This table covers 8 crystals that contain nickel. For each, it gives the density of states near the Fermi level and shear modulus. We calculated them with vdW-DF-C09 in SIESTA 5.4.2.

| crystal | structure | DOS within 0.2 eV of the Fermi level (states/eV per atom) | shear modulus (GPa) |
|---|---|---|---|
| ZnNiBi2 | P-3m1 | 0.4 | 34 |
| NiAuBi2 | P-3m1 | 0.5 | 27 |
| NiPdTe4 | P2/m | 0.5 | 30 |
| NiRuBi2 | P-3m1 | 0.7 | 43 |
| FeNi3 | Cu3Au type | 0.7 | 100 |
| Ni2CN | P4/mmm | 0.8 | 77 |
| FeNiPd2 | P2/m | 1.0 | 82 |
| Ni3Pt | Cu3Au type | 1.6 | 105 |

Crystals with a higher shear modulus mostly have a higher density of states near the Fermi level as well. ZnNiBi2 and NiAuBi2 break the pattern. The shear modulus is 34 GPa for ZnNiBi2 and 27 GPa for NiAuBi2. The density of states near the Fermi level is 0.4 states/eV per atom for ZnNiBi2 and 0.5 states/eV per atom for NiAuBi2, so that of ZnNiBi2 is lower. The mean shear modulus is 35 GPa for the 3 crystals that contain bismuth. It is 79 GPa for the remaining ones.